Maximum shift of a host atom, density of states near the Fermi level and defect formation energy of point defects in crystals that contain tellurium

For 10 point defects in crystals that contain tellurium, the maximum shift of a host atom, density of states near the Fermi level and defect formation energy were calculated with PBEsol in VASP, and the table gathers the results.

```
crystal,crystal structure,defect,max. shift of a host atom (Å),DOS within 0.4 eV of the Fermi level (states/eV per atom),defect formation energy (eV)
PdTe2,CdI2 type,"Pd vacancy, cell of 26 atoms",0.16,0.473,0.6
TiBeTeC,R3m,"Te vacancy, cell of 27 atoms",0.36,0.456,0.6
In2TeSe,R-3m,"Se-on-In antisite, cell of 28 atoms",0.12,0.436,0.9
GaIn3Te4,Pmmm,"Te interstitial, cell of 33 atoms",0.74,0.408,2.0
InTe,rock salt,"N interstitial, cell of 33 atoms",0.86,0.405,1.9
Nb3Te4,P6_3/m,"Te-on-Nb antisite, cell of 28 atoms",0.39,0.404,3.1
ZrTiPTe2,–,"Te-on-P antisite, sheet, cell of 35 atoms",0.35,0.393,1.3
Mg3Cu2As2Te,P4/mmm,"Mg vacancy (6-fold site), cell of 31 atoms",0.14,0.375,1.1
ReMoTe2S2,Imm2,"Te interstitial, cell of 25 atoms",1.23,0.331,3.6
AgSbTe2,R-3m,"Ag-on-Sb antisite, cell of 28 atoms",0.10,0.329,0.2
```

Across the table, maximum shifts of a host atom run from 0.10 Å for the Ag-on-Sb antisite in AgSbTe2 to 1.23 Å for the Te interstitial in ReMoTe2S2. Sorting the table by defect formation energy reveals a broad trend: crystals with a higher defect formation energy mostly have a larger maximum shift of a host atom too. One pair that goes against it is the Mg vacancy in Mg3Cu2As2Te and the Te vacancy in TiBeTeC. Although the Mg vacancy in Mg3Cu2As2Te has the higher defect formation energy, 1.1 eV compared with 0.6 eV, its maximum shift of a host atom of 0.14 Å is smaller than the 0.36 Å of the Te vacancy in TiBeTeC. The same holds for the Te-on-Nb antisite in Nb3Te4 compared with the N interstitial in InTe. Although the Te-on-Nb antisite in Nb3Te4 has a higher defect formation energy (3.1 eV versus 1.9 eV), its maximum shift of a host atom of 0.39 Å is smaller than the value of 0.86 Å for the N interstitial in InTe.